**Computed maximum atomic spin moments across crystals of space group R3**

This brief covers 8 crystals of space group R3. Their maximum atomic spin moments were calculated with WC, run in GPAW. Each structure had first been relaxed with PBEsol. The mean atomic mass is fixed by the formula and does not depend on the calculations.

```
crystal    mean atomic mass (u)  max. spin moment of an atom (μB)
ScFeBi2O6                    61                              3.90
GaFeSb2O6                    47                              3.88
ScTi2FeO6                    29                              3.33
TiAl3O6                      22                              0.77
TiAl2GaO6                    27                              0.76
TiAlGa2O6                    31                              0.73
LaRuBi2O6                    75                              0.73
LaInNi2O6                    47                              0.36
```

The maximum atomic spin moment does not follow the mean atomic mass in any clear way here. The 3 crystals that contain iron have a mean maximum atomic spin moment of 3.70 μB, against 0.67 μB for the others.